## Table of Fermi velocity and density for crystals of space group Cmmm

The following values of Fermi velocity and density were obtained from PBE+rVV10L calculations in VASP 6.6.1 for 7 crystals of space group Cmmm.

```
crystal  mean Fermi velocity (×10⁵ m/s)  density (g/cm³)
ZrHf                               3.58             10.0
HfTi                               2.94              9.6
TiSi                               4.33              4.3
HfTa                               4.02             15.1
V3Mn                               3.72              6.9
ScHf                               2.51              8.1
NbAg                               5.27              9.5
```

In this set of crystals, the density does not follow the Fermi velocity in any recognizable way. Of all crystals listed, HfTa has the highest density (15.1 g/cm³), while TiSi has the lowest (4.3 g/cm³).